### Debye temperature, volume per atom and estimated Vickers hardness of crystals that contain carbon

Calculations with PET-MAD-S 1.6 in UPET give the Debye temperature, volume per atom and estimated Vickers hardness of the 20 crystals that contain carbon shown in the table.

```
crystal     structure  elastic Debye temperature (K)  volume per atom (Å³)  estimated Vickers hardness (GPa)
SiC          wurtzite                           1099                  10.4                                26
Si4GeC5           R3m                            997                  10.7                                26
Si4GeC5         I-4m2                            996                  10.7                                26
Si5SnC6            Pm                            909                  11.2                                24
Si6SnC7           R3m                            917                  11.2                                23
Si4SnC5         I-4m2                            872                  11.4                                23
Ge2SnC3          Imm2                            622                  13.2                                19
Si5Ge2C5         Pmm2                            694                  12.2                                14
Si7C3             R3m                            739                  13.4                                12
Si3C            P-4m2                            723                  14.5                                12
Si7C            I-42m                            683                  17.1                                11
Ge3C               Cm                            436                  16.9                                10
Si5Ge4SnC2         Cm                            475                  18.1                                 9
Si2Ge3C          Imm2                            471                  17.6                                 9
Si2Ge2SnC        Imm2                            439                  19.1                                 9
Si9C              R3m                            628                  18.1                                 9
GeSn4C3         P-43m                            354                  18.8                                 8
Ge7C             P3m1                            361                  20.1                                 7
GeSn4C3          Amm2                            331                  18.9                                 7
GeSn2C            R3m                            287                  21.9                                 5
```

For the 14 entries that contain silicon, the estimated Vickers hardness averages 17 GPa. For all other entries it averages 9 GPa. The volume per atom and the estimated Vickers hardness tend to run in opposite directions: where the volume per atom is larger, the estimated Vickers hardness is usually lower. An exception: Si2Ge2SnC has a larger volume per atom than GeSn4C3 (P-43m) (19.1 Å³ and 18.8 Å³), but the estimated Vickers hardness of Si2Ge2SnC, 9 GPa, is higher than that of GeSn4C3 (P-43m), 8 GPa.